## Worked example on films that contain zinc: electron affinity and band gap

The values in the table were not taken from experiment but calculated with PBEsol+D3(BJ) in GPAW: they gave the electron affinity and band gap of 10 films that contain zinc. The structures used here had first been relaxed with a different method, r2SCAN.

```json
[
  {"crystal": "MgZnSe2(10-10)", "crystal structure": "R-3m", "film": "6.6 Å", "electron affinity (eV)": 4.8, "band gap (eV)": 0.16},
  {"crystal": "ZnCdSeS(010)", "crystal structure": "Pmc2_1", "film": "21.1 Å", "electron affinity (eV)": 4.5, "band gap (eV)": 1.16},
  {"crystal": "Mg2Zn4Te3S3(010)", "crystal structure": "Cm", "film": "18.5 Å", "electron affinity (eV)": 4.0, "band gap (eV)": 1.29},
  {"crystal": "ZnHgTeSe(11-20)", "crystal structure": "P3m1", "film": "6.5 Å", "electron affinity (eV)": 4.2, "band gap (eV)": 1.37},
  {"crystal": "MgZnO2(001)", "crystal structure": "I4_1/amd", "film": "10.6 Å", "electron affinity (eV)": 3.1, "band gap (eV)": 1.41},
  {"crystal": "ZnCdSe2(11-20)", "crystal structure": "P3m1", "film": "8.2 Å", "electron affinity (eV)": 4.1, "band gap (eV)": 1.72},
  {"crystal": "ZnBeCdSe3(11-20)", "crystal structure": "P3m1", "film": "7.9 Å", "electron affinity (eV)": 3.9, "band gap (eV)": 1.92},
  {"crystal": "Zn3SeS2(11-20)", "crystal structure": "P3m1", "film": "5.8 Å", "electron affinity (eV)": 3.7, "band gap (eV)": 2.25},
  {"crystal": "ZnSe(10-10)", "crystal structure": "wurtzite", "film": "3.5 Å", "electron affinity (eV)": 3.2, "band gap (eV)": 2.51},
  {"crystal": "Zn2TeSe(11-20)", "crystal structure": "P3m1", "film": "4.2 Å", "electron affinity (eV)": 3.1, "band gap (eV)": 2.72}
]
```

As a rule, though not without exceptions, the crystals with the larger band gap were those with the smaller electron affinity. This did not hold for Zn3SeS2(11-20) and MgZnO2(001). Although the band gap was larger for Zn3SeS2(11-20) (2.25 eV) than for MgZnO2(001) (1.41 eV), the electron affinity of Zn3SeS2(11-20) (3.7 eV) was larger than that of MgZnO2(001) (3.1 eV).